Single layers: net spin moment per atom and density of states near the Fermi level

Below are the net spin moment per atom and density of states near the Fermi level of 7 single layers. They were calculated, not measured. The method was PBE, and the program was SIESTA 5.4.2. Before these calculations, all structures were relaxed with PBEsol.

```
crystal   net moment per atom (μB)  DOS within 0.2 eV of the Fermi level (states/eV per atom)
Zr3VS8                       0.083                                                       0.36
Hf3VS8                       0.085                                                       0.34
VMoTe3Se                     0.111                                                       0.56
VPd5Br2                      0.127                                                       0.75
NiPd5Br2                     0.351                                                       1.64
CoPd5Br2                     0.538                                                       1.17
VClO                         0.667                                                       0.76
```

Where the net spin moment per atom is larger, the density of states near the Fermi level is mostly higher too. VClO and NiPd5Br2 go against this tendency. VClO has the larger net spin moment per atom, 0.667 μB against 0.351 μB. Yet its density of states near the Fermi level is lower, 0.76 states/eV per atom against 1.64 states/eV per atom. The mean density of states near the Fermi level is 1.19 states/eV per atom for the 3 crystals that contain palladium. For the rest it is 0.51 states/eV per atom.